# A look at ionisation energy and mean nearest-neighbour distance in films with (010) faces

Calculations with PBEsol, run in GPAW, supplied the ionisation energy and mean nearest-neighbour distance of the 8 films with (010) faces collected in the table below.

| crystal | crystal structure | film | ionisation energy (eV) | mean nearest-neighbour distance (Å) |
|---|---|---|---|---|
| PbF2(010) | Pnma | 7.7 Å | 6.61 | 2.33 |
| Ta2O5(010) | Pmmn | 19.5 Å | 5.64 | 1.93 |
| Ga2Se3(010) | Cc | 5.8 Å | 5.53 | 2.37 |
| Ta2S5(010) | Pmmn | 7.5 Å | 5.38 | 2.27 |
| Au2S3(010) | Fdd2 | 10.6 Å | 5.21 | 2.33 |
| AlIn2Sb2P(010) | Cm | 6.6 Å | 5.01 | 2.53 |
| Ge2Sb2Te5(010) | Cm | 12.0 Å | 4.57 | 2.80 |
| Li3AuS2(010) | Ibam | 16.9 Å | 4.08 | 2.39 |

Of all the crystals listed, Ge2Sb2Te5(010) has the largest mean nearest-neighbour distance, namely 2.80 Å, and Ta2O5(010) the smallest, namely 1.93 Å. The mean nearest-neighbour distance and the ionisation energy tend to pull in opposite directions: where the mean nearest-neighbour distance is larger, the ionisation energy is usually lower. The trend does not always hold. PbF2(010) has a larger mean nearest-neighbour distance than Ta2S5(010) (2.33 Å against 2.27 Å), yet its ionisation energy is higher: 6.61 eV compared with 5.38 eV.